The following table covers 10 crystals that contain oxygen and gives their minimum direct gap and effective electron mass as calculated with r2SCAN in VASP. The mean atomic mass does not come from the calculations. It follows directly from the formula.

```
crystal             minimum direct gap (eV)  mean atomic mass (u)  electron mass (mₑ)
In2O3 (Pbca)                          1.711                 55.53               0.183
Ba3Pb2O7 (I4/mmm)                     0.998                 78.20               0.336
Sr2SnO4 (I4/mmm)                      3.910                 51.14               0.365
Sr3HfSnO7 (I4mm)                      4.151                 56.00               0.446
Si3Sn9O16 (C222)                      1.550                 50.31               0.498
BaSr2Zr3O9 (P-3m1)                    4.034                 48.68               0.514
Si2GeO6 (C2/c)                        4.636                 24.98               0.516
AlInCu2O4 (C2/m)                      1.502                 41.61               0.532
LaAlO3 (I4/mcm)                       4.165                 42.78               0.558
LiCNO (R3m)                           5.514                 12.24               0.690
```

LiCNO tops the table in effective electron mass with 0.690 mₑ. In2O3 sits at the bottom with 0.183 mₑ. A higher mean atomic mass usually goes with a smaller effective electron mass in this set.

Compare LaAlO3 and Si2GeO6. The mean atomic mass of LaAlO3 is higher, 42.78 u against 24.98 u, yet its effective electron mass of 0.558 mₑ is larger than the 0.516 mₑ of Si2GeO6. In2O3 and Sr3HfSnO7 share almost the same mean atomic mass (55.53 u, 56.00 u) and still differ clearly in effective electron mass (0.183 mₑ, 0.446 mₑ).

Calculations of this kind do not show whether all of these crystals can be made, and some of them exist only on paper.